# The density of states near the Fermi level, degree of spin polarisation near the Fermi level and net spin moment per atom of crystals that contain manganese

Using Quantum ESPRESSO 7.5 and PBEsol, I worked out the density of states near the Fermi level, degree of spin polarisation near the Fermi level and net spin moment per atom of 11 crystals that contain manganese. The results are gathered in the table. No calculation lies behind the mean atomic mass. The formula fixes it.

```
crystal,DOS within 0.2 eV of the Fermi level (states/eV per atom),degree of spin polarisation (%),net moment per atom (μB),mean atomic mass (u)
MnCoAs (Pmm2),0.63,52.48,1.0,62.93
MnCoGe (P6_3/mmc),0.77,10.67,1.0,62.17
MnCr3Si4 (R3),0.92,9.25,0.3,40.41
MnCoCu2O4 (I-4m2),0.41,37.82,0.6,38.12
Mn2Ni4AuPd (Pmmm),0.83,25.57,1.2,81.00
MnAl2Cu (P4/mmm),0.45,14.23,0.5,43.11
BaMn2SnO6 (P4/mmm),0.22,90.38,0.6,46.19
BaMn2Sb2 (I4/mmm),0.86,40.00,1.4,98.15
LaMn2Si2 (I4/mmm),0.59,5.07,0.7,60.99
Mn2CrNi3P3 (Amm2),0.71,24.44,0.7,47.87
K2MnAuF6 (Fm-3m),0.14,100.00,0.4,44.41
```

The mean atomic mass and the net spin moment per atom largely move in step: the higher the one, the larger the other, as a rule. The tendency does not hold for K2MnAuF6 compared with MnCoCu2O4. Although the mean atomic mass of K2MnAuF6 is higher (44.41 u against 38.12 u), its net spin moment per atom, 0.4 μB, is smaller than the 0.6 μB of MnCoCu2O4. The net spin moments per atom range from 0.3 μB for MnCr3Si4 up to 1.4 μB for BaMn2Sb2.